### Calculated mean nearest-neighbour distance and density of crystals of space group P4/mmm

This table brings together the mean nearest-neighbour distance and density of 11 crystals of space group P4/mmm. The numbers come from calculations with r2SCAN+rVV10 in the unnamed plane-wave code. One column, the mean atomic mass, is simply worked out from the formula rather than calculated.

```
crystal    mean atomic mass (u)  mean nearest-neighbour distance (Å)  density (g/cm³)
TlBi                        207                                3.394           11.157
K2SnPbI6                    117                                3.342            4.029
K2SnPbBr6                    88                                3.130            3.715
K2SnPbCl6                    62                                2.982            2.993
Sr6GaBiO2                    84                                2.749            5.218
CuW                         124                                2.676           15.134
Ti3Ru2Mo                     74                                2.665            8.307
ZnCo2Si                      53                                2.365            8.188
RbKNb2O6                     41                                2.169            5.237
Sr2LiReO6                    46                                2.062            6.417
BaHfAl2O6                    47                                1.989            7.479
```

TlBi stands out with the largest mean nearest-neighbour distance in the table (3.394 Å), and BaHfAl2O6 has the smallest mean nearest-neighbour distance (1.989 Å). Crystals with a higher mean atomic mass mostly have a larger mean nearest-neighbour distance as well, though the trend is not strict. An exception to this trend shows up with CuW and K2SnPbBr6. Although CuW has the higher mean atomic mass of the two (124 u against 88 u), its mean nearest-neighbour distance is smaller, at 2.676 Å against 3.130 Å.